### Surface energy and minimum direct gap of films that contain titanium

The table below lists the surface energy and minimum direct gap of 6 films that contain titanium, all calculated with PBEsol in SIESTA.

| crystal | crystal structure | film | surface energy (J/m²) | minimum direct gap (eV) |
|---|---|---|---|---|
| TiSiO4(100) | Cmmm | 9.4 Å | 1.055 | 0.694 |
| Ti2InN3(10-10) | P-3m1 | 5.3 Å | 1.793 | 1.132 |
| Ti2N2O(010) | Cmc2_1 | 6.0 Å | 1.472 | 2.285 |
| Cs2TiCl6(111) | Fm-3m | 5.9 Å | 0.096 | 2.340 |
| TiO2(001) | C2/m | 12.5 Å | 0.664 | 2.825 |
| ZrTiO4(100) | Pmn2_1 | 5.8 Å | 0.417 | 4.071 |

On the whole, the surface energy was lower where the minimum direct gap was larger, although the tendency was not strict. The tendency did not hold for Ti2InN3(10-10) and TiSiO4(100). Although the minimum direct gap of Ti2InN3(10-10) was larger (1.132 eV, compared with 0.694 eV), its surface energy came out higher (1.793 J/m², compared with 1.055 J/m²). In this set, the surface energy was highest for Ti2InN3(10-10), with 1.793 J/m², and lowest for Cs2TiCl6(111), with 0.096 J/m².